**Calculated electron affinity and band gap of films with (010) faces that contain oxygen**

This brief covers 6 films with (010) faces that contain oxygen. Their electron affinity and band gap, as listed in the table, were calculated with PBE in CP2K. The crystal structures had been relaxed beforehand with r2SCAN.

```
crystal          crystal structure    film  electron affinity (eV)  band gap (eV)
Au2O3(010)                    Fdd2  12.8 Å                   6.293           0.28
Ta2O5(010)                    Cmmm  13.0 Å                   4.583           0.99
NbVO5(010)                      Cm   7.4 Å                   5.131           1.98
LaLuO3(010)                 P2_1/m   5.6 Å                   1.326           2.33
NbAlO4(010)                   Pbcn  16.9 Å                   4.127           2.64
Li3Al2GaO6(010)               C2/m   8.5 Å                   2.642           3.44
```

- Among the crystals listed, Au2O3(010) has the largest electron affinity (6.293 eV) and LaLuO3(010) the smallest (1.326 eV).
- The table shows band gap and electron affinity moving in opposite directions: where the band gap is larger, the electron affinity is mostly smaller.
- NbVO5(010) and Ta2O5(010) run against this tendency. The band gap of NbVO5(010) is larger (1.98 eV against 0.99 eV), yet its electron affinity is larger (5.131 eV against 4.583 eV).